Calculated values of the defect formation energy and density of states near the Fermi level are reported here for 15 copper interstitials. All calculations used PBE as implemented in VASP.

| crystal | crystal structure | defect | defect formation energy (eV) | DOS within 0.4 eV of the Fermi level (states/eV per atom) |
|---|---|---|---|---|
| Ge5Sn3 | Amm2 | Cu interstitial, cell of 33 atoms | 1.19 | 0.162 |
| GaBi | zinc blende | Cu interstitial, cell of 33 atoms | 1.07 | 0.154 |
| Cu | fcc | Cu interstitial, cell of 28 atoms | 4.54 | 0.314 |
| HfWO4 | P4/mmm | Cu interstitial, cell of 25 atoms | 4.77 | 0.537 |
| CuSi2P3 | P3m1 | Cu interstitial, cell of 25 atoms | 0.66 | 0.356 |
| Al3CuPt | P-3m1 | Cu interstitial, cell of 31 atoms | 0.08 | 0.224 |
| NbSiC2 | R3m | Cu interstitial, cell of 29 atoms | 1.39 | 0.357 |
| MoSi2C3 | P3m1 | Cu interstitial, cell of 25 atoms | 2.85 | 0.315 |
| SiGe4Sn3 | P-43m | Cu interstitial, cell of 33 atoms | 1.45 | 0.150 |
| Ga4P3N | P-43m | Cu interstitial, cell of 33 atoms | 1.24 | 0.085 |
| Si13C3 | Pm | Cu interstitial, cell of 33 atoms | 0.68 | 0.140 |
| Si6GeC5 | Cm | Cu interstitial, cell of 25 atoms | 3.47 | 0.123 |
| AlBSb2 | R3m | Cu interstitial, cell of 29 atoms | 1.28 | 0.166 |
| Sc2CO | P-6m2 | Cu interstitial, cell of 33 atoms | 1.09 | 0.108 |
| CaCu5 | P6/mmm | Cu interstitial, cell of 37 atoms | 1.14 | 0.400 |

Of all entries, the density of states near the Fermi level is highest for the Cu interstitial in HfWO4, at 0.537 states/eV per atom, and lowest for the Cu interstitial in Ga4P3N, at 0.085 states/eV per atom. Within this set, the defect formation energy shows no consistent dependence on the density of states near the Fermi level. The 3 crystals that contain germanium have a mean density of states near the Fermi level of 0.145 states/eV per atom, compared with 0.263 states/eV per atom for the rest. All defects are neutral, and their energies refer to atoms exchanged with the pure elements.